# Computed volume per atom and lattice parameter c of crystals of space group I4/mcm

Below are volume per atom and lattice parameter c for 7 crystals of space group I4/mcm. Every value comes from vdW-DF calculations done in SIESTA 5.4.2.

```
crystal  volume per atom (Å³)   c (Å)
LaLuO3                  15.50  8.5669
SrHfO3                  14.34  8.4088
LaScO3                  13.85  8.2544
LaTiO3                  12.84  8.1060
LaGaO3                  12.65  8.0468
SrTiO3                  12.58  7.9673
LaAlO3                  11.51  7.7459
```

The largest volume per atom in the table belongs to LaLuO3 (15.50 Å³), the smallest volume per atom to LaAlO3 (11.51 Å³). Every crystal holds the same place whether the list is sorted by lattice parameter c or by volume per atom.